### Calculated Fermi velocity and density of states near the Fermi level for crystals of three elements

Each row is one of 7 crystals of three elements. The columns give Fermi velocity and density of states near the Fermi level. Every value was calculated with WC, using ABINIT. The geometries are r2SCAN-relaxed.

```
crystal  structure  mean Fermi velocity (×10⁵ m/s)  DOS within 0.2 eV of the Fermi level (states/eV per atom)
TiTaCu2    Heusler                           2.082                                                      1.145
TiTaNb2    Heusler                           4.057                                                      1.867
YTlAu2     Heusler                           8.456                                                      0.451
MgAlIr2    Heusler                           8.776                                                      0.310
YInAu2     Heusler                           8.312                                                      0.426
CoCuSn2      P-3m1                           5.378                                                      0.648
YCdAu2     Heusler                           7.307                                                      0.531
```

- The Fermi velocity spans from 2.082 ×10⁵ m/s for TiTaCu2 to 8.776 ×10⁵ m/s for MgAlIr2.
- The trend is negative. A higher density of states near the Fermi level usually comes with a lower Fermi velocity.
- Not every pair fits. For TiTaNb2, the density of states near the Fermi level is 1.867 states/eV per atom, higher than the 1.145 states/eV per atom of TiTaCu2. Its Fermi velocity of 4.057 ×10⁵ m/s is higher than the 2.082 ×10⁵ m/s of TiTaCu2.
- The 3 crystals that contain yttrium have a mean Fermi velocity of 8.025 ×10⁵ m/s. The others average 5.073 ×10⁵ m/s.